Calculations with PBE+D4 in VASP provide the volume per atom and density of the 9 crystals of space group Pm-3m shown in the table below.

| crystal | volume per atom (Å³) | density (g/cm³) |
|---|---|---|
| Sb | 28.9 | 7.0 |
| Pd3PbC | 15.3 | 11.7 |
| Au | 20.0 | 16.3 |
| B | 6.6 | 2.7 |
| Sr3SnO | 27.1 | 4.9 |
| LaB6 | 10.0 | 4.8 |
| Ga | 18.7 | 6.2 |
| Ge | 19.0 | 6.3 |
| Ca3AsP | 29.6 | 2.5 |

At the extremes of the table are Au, whose density of 16.3 g/cm³ is the highest density listed, and Ca3AsP, whose density of 2.5 g/cm³ is the lowest density. In these data, knowledge of the density gives little indication of the volume per atom. The relation used throughout is that density equals mean atomic mass divided by volume per atom, where a mass in u and a volume in Å³ give g/cm³ after multiplication by 1.6605.